Below are mean nearest-neighbour distance and surface energy of 16 films with (110) faces. All values were calculated with SevenNet-l3i5 in SevenNet 0.13.0.

```
crystal         crystal structure    film  mean nearest-neighbour distance (Å)  surface energy (J/m²)
Y2Si2O7(110)                 C2/m  10.7 Å                               1.7510                   0.94
TiC(110)              zinc blende   5.0 Å                               1.9852                   1.86
NbC(110)                rock salt   9.4 Å                               2.1707                   2.43
Ba2YTaO6(110)               Fm-3m  11.9 Å                               2.1711                   1.20
NaAgO(110)           half-Heusler   8.1 Å                               2.2593                   0.18
CoNiRuGe6(110)               Imm2   9.8 Å                               2.4333                   0.76
FeNi(110)                  P4/mmm   5.1 Å                               2.4398                   2.20
AlGaCo2(110)               P4/mmm  10.1 Å                               2.4516                   1.57
Cr2In(110)                 I4/mmm  10.6 Å                               2.4770                   1.60
VNi2(110)                    Immm  10.2 Å                               2.4817                   1.78
TiAlNiRu(110)                P4mm   8.6 Å                               2.5000                   1.58
MoSiGe(110)                  I4mm   6.9 Å                               2.5799                   1.39
PbSnS2(110)                P4/mmm  11.8 Å                               2.6662                   0.05
Nb(110)                       bcc   9.2 Å                               2.7543                   1.89
TaAl(110)                  P4/mmm   6.0 Å                               2.8296                   2.00
LiMg2Ag(110)              Heusler   9.4 Å                               2.8488                   0.53
```

Here surface energy says little about mean nearest-neighbour distance. Crystals that contain oxygen (3 of them) average 0.77 J/m² in surface energy. The others average 1.51 J/m².